Calculated maximum gap near the Fermi level, substitution energy and change in volume per atom across gallium-doped crystals

We run VASP 6.6.1 with r2SCAN on 13 gallium-doped crystals and report their calculated maximum gap near the Fermi level, substitution energy and change in volume per atom in the table.

```
crystal,crystal structure,defect,max. gap near the Fermi level (eV),substitution energy (eV),change in volume (%)
SiGe5,C2/m,"Ga-doped, cell of 24 atoms",0.30,0.211,0.1
B2PN,R3m,"Ga-doped, cell of 52 atoms",0.41,4.487,2.9
Si7Ge,P2_1/m,"Ga-doped, cell of 32 atoms",0.50,0.615,0.4
In2AsP,R3m,"Ga-doped, cell of 28 atoms",0.55,-0.168,-1.6
Zn2CdSe3,P3m1,"Ga-doped, cell of 24 atoms",0.89,1.382,1.9
ZnCd3Se4,P-43m,"Ga-doped, cell of 32 atoms",1.02,1.190,1.3
ZrSiC2,P3m1,"Ga-doped, cell of 32 atoms",1.18,1.833,1.4
TiSiC2,P3m1,"Ga-doped, cell of 36 atoms",1.27,2.110,0.9
ZnBeSi2As4,I-4,"Ga-doped, cell of 32 atoms",1.39,1.004,0.0
CaZn2O3,P3m1,"Ga-doped, cell of 24 atoms",1.45,-0.042,1.1
Zr3Ge3N8,C2,"Ga-doped, cell of 28 atoms",1.92,0.463,0.8
GeC,P3m1,"Ga-doped, cell of 30 atoms",2.03,0.890,0.3
MgZnO2,P3m1,"Ga-doped, cell of 36 atoms",2.23,0.425,0.8
```

Where the substitution energy is higher, the change in volume per atom is usually larger too. Ga-doped ZnBeSi2As4 and Ga-doped CaZn2O3 run against this tendency: Ga-doped ZnBeSi2As4 has the higher substitution energy of the two (1.004 eV against -0.042 eV), yet its change in volume per atom, 0.0 %, is smaller than that of Ga-doped CaZn2O3, 1.1 %. Ga-doped B2PN shows the highest substitution energy in the table (4.487 eV), while Ga-doped In2AsP shows the lowest (-0.168 eV).

The defects are neutral, and their energies refer to atoms exchanged with the pure elements.